### A computational survey of maximum atomic spin moments in crystals that contain oxygen

For 11 crystals that contain oxygen, the maximum atomic spin moments were determined by calculation. The method was PBE and the code was GPAW. Unlike the other columns, the mean atomic mass is determined by the formula and not by calculation.

\begin{tabular}{lrrr}
\hline
crystal & structure & mean atomic mass (u) & max. spin moment of an atom (μB) \\
\hline
NiH2SO5 & C2/c & 19.2 & 1.66 \\
TiFe2O5 & Cmcm & 29.9 & 3.85 \\
CaZnFe4O8 & R3m & 32.6 & 3.45 \\
ZnFe5O8 & F-43m & 33.8 & 3.79 \\
MgZn2CuO4 & P-42m & 35.3 & 0.57 \\
Sr2VCrO6 & P4/mmm & 37.4 & 2.05 \\
Sr2MnO4 & I4/mmm & 42.0 & 2.62 \\
Sr2FeO4 & I4/mmm & 42.2 & 2.79 \\
Sr2MnSnO6 & P4/mmm & 44.5 & 2.67 \\
SrRuO3 & Imma & 47.3 & 1.37 \\
LaMnSbO & P4/nmm & 82.9 & 3.32 \\
\hline
\end{tabular}

Comparison of the mean atomic mass with the maximum atomic spin moment reveals no consistent trend across these crystals.